The density, mean nearest-neighbour distance, band gap and formation energy given below for 7 crystals of space group P31m that contain sulfur come from calculations with PBE+D3(BJ) in VASP.

```
crystal        density (g/cm³)  mean nearest-neighbour distance (Å)  band gap (eV)  formation energy (eV/atom)
Ge2SnSe3S3                5.01                               2.5086           0.25                      −0.285
Ga6In6TeSe5S6             4.90                               2.5199           0.50                      −0.513
Ga3In9TeSe6S5             5.02                               2.5670           0.58                      −0.501
Hf3TeSe2S3                7.09                               2.5963           0.24                      −1.420
GaIn3TeSe2S               5.20                               2.5966           0.38                      −0.437
Ga3In9TeSe9S2             5.29                               2.6017           0.36                      −0.478
Ga3In9Te2Se9S             5.38                               2.6181           0.25                      −0.444
```

We see no clear connection between the formation energy and the density among these crystals. The formation energy is highest for Ge2SnSe3S3 (−0.285 eV/atom) and lowest for Hf3TeSe2S3 (−1.420 eV/atom).

With PBE+D3(BJ), calculated band gaps usually come out smaller than the measured values.